### Crystals of two elements: Fermi velocity and density of states near the Fermi level

The table lists Fermi velocity and density of states near the Fermi level for 7 crystals of two elements, calculated with LDA in GPAW 26.7.0. The crystal structures were relaxed beforehand with PBE. Mean atomic masses are taken from the formulas, not from the calculations.

| crystal | mean atomic mass (u) | mean Fermi velocity (×10⁵ m/s) | DOS within 0.2 eV of the Fermi level (states/eV per atom) |
|---|---|---|---|
| ScIn3 (Cu3Au type) | 97 | 6.61 | 0.49 |
| ScPd3 (Cu3Au type) | 91 | 3.65 | 0.66 |
| ZrNi (Cmcm) | 75 | 3.06 | 0.71 |
| AlIn (Cmmm) | 71 | 14.54 | 0.41 |
| Ti2Pd (I4/mmm) | 67 | 4.00 | 0.67 |
| FeCo (CsCl type) | 57 | 3.46 | 0.92 |
| MnFe (CsCl type) | 55 | 2.98 | 1.20 |

Across the table, the Fermi velocity ranges from 2.98 ×10⁵ m/s for MnFe to 14.54 ×10⁵ m/s for AlIn. The table shows a tendency for the Fermi velocity to be lower in crystals whose density of states near the Fermi level is higher. Against the trend, Ti2Pd, although its density of states near the Fermi level (0.67 states/eV per atom) is higher than that of ScPd3 (0.66 states/eV per atom), has a Fermi velocity of 4.00 ×10⁵ m/s, which is higher than the 3.65 ×10⁵ m/s of ScPd3.